For 10 crystals of space group R3, the maximum zone-centre phonon frequency without LO shift and elastic constant C12 given below were obtained from MACE-MPA-0+D3(BJ) calculations carried out in MACE 0.3.16.

\begin{tabular}{lrr}
\hline
crystal & max. phonon at Γ, no LO shift (cm⁻¹) & C12 (GPa) \\
\hline
TiNiCl6 & 316.61 & 16.22 \\
SnPbBi2O6 & 519.04 & 127.46 \\
LaSc2RuO6 & 587.59 & 119.63 \\
YGaIn2O6 & 602.23 & 142.75 \\
LaGaIn2O6 & 608.69 & 132.90 \\
ScGaIn2O6 & 614.81 & 141.73 \\
Zn2SiSnO6 & 676.80 & 143.02 \\
ScAl2InO6 & 692.80 & 159.81 \\
ScAl2GaO6 & 693.91 & 167.20 \\
YAl3O6 & 759.29 & 155.49 \\
\hline
\end{tabular}

YAl3O6 and TiNiCl6 mark the two ends of the maximum zone-centre phonon frequency without LO shift range, at 759.29 cm⁻¹ and 316.61 cm⁻¹ respectively. Elastic constant C12 and maximum zone-centre phonon frequency without LO shift are positively correlated in this set: crystals whose elastic constant C12 is higher mostly have a higher maximum zone-centre phonon frequency without LO shift.

This does not apply to every pair. SnPbBi2O6 has a higher elastic constant C12 than LaSc2RuO6 (127.46 GPa and 119.63 GPa) and nevertheless a lower maximum zone-centre phonon frequency without LO shift (519.04 cm⁻¹ and 587.59 cm⁻¹). Among the entries, 3 crystals contain aluminium. Their mean maximum zone-centre phonon frequency without LO shift is 715.33 cm⁻¹, against 560.82 cm⁻¹ for the rest of the table. Descending the group gives ScGaIn2O6 614.81 cm⁻¹, YGaIn2O6 602.23 cm⁻¹, LaGaIn2O6 608.69 cm⁻¹, so the maximum zone-centre phonon frequency without LO shift does not vary monotonically with the position in the group.